Below are 7 crystals that contain tellurium with their net spin moment per atom and formation energy. All values were calculated with PBEsol using VASP.

| crystal | structure | net moment per atom (μB) | formation energy (eV/atom) |
|---|---|---|---|
| BaCrTeS | Pmm2 | 1.000 | −0.9768 |
| MgMnTeSe | Cm | 0.000 | −0.5429 |
| MnZnCdTe3 | Imm2 | 0.833 | −0.2174 |
| MnZnTeSe | Cm | 0.000 | −0.1844 |
| MnCdTe2 | I-42d | 1.251 | −0.1389 |
| MnHgTe2 | P-4m2 | 1.231 | −0.0212 |
| CrCuTe2 | P-4m2 | 0.750 | 0.1221 |

The highest formation energy in the table belongs to CrCuTe2, at 0.1221 eV/atom, and the lowest formation energy belongs to BaCrTeS, at −0.9768 eV/atom. The formation energy doesn't follow the net spin moment per atom in any obvious pattern across this table.